**Films with (11-20) faces: work function and mean nearest-neighbour distance**

We calculated work function and mean nearest-neighbour distance for 9 films with (11-20) faces. All values come from PBEsol calculations carried out in GPAW 26.7.0.

| crystal | crystal structure | film | work function (eV) | mean nearest-neighbour distance (Å) |
|---|---|---|---|---|
| SiGe5C2(11-20) | P3m1 | 5.4 Å | 4.7 | 2.096 |
| Al2GaCu2(11-20) | P3m1 | 4.1 Å | 4.5 | 2.486 |
| PtTeSe(11-20) | P3m1 | 5.9 Å | 5.1 | 2.510 |
| LiAlSnAs2(11-20) | – | 8 Å, Al at the surface | 4.6 | 2.587 |
| Re(11-20) | hcp | 11.0 Å | 4.6 | 2.597 |
| IrMo(11-20) | WC type | 6.9 Å | 4.4 | 2.607 |
| AlAg(11-20) | WC type | 4.4 Å | 4.5 | 2.625 |
| CdSn2As2(11-20) | R-3m | 6.1 Å | 4.2 | 2.693 |
| MgBi(11-20) | WC type | 5.5 Å | 3.1 | 3.012 |

As a rule, though not without exceptions, the mean nearest-neighbour distance is smaller for crystals whose work function is larger. A departure from this pattern is seen for LiAlSnAs2(11-20) and Al2GaCu2(11-20). Their work functions are 4.6 eV and 4.5 eV, so LiAlSnAs2(11-20) has the larger work function, but the mean nearest-neighbour distances are 2.587 Å and 2.486 Å, so the mean nearest-neighbour distance of LiAlSnAs2(11-20) is larger. Of all the entries, PtTeSe(11-20) reaches the largest work function and MgBi(11-20) the smallest, with 5.1 eV and 3.1 eV respectively.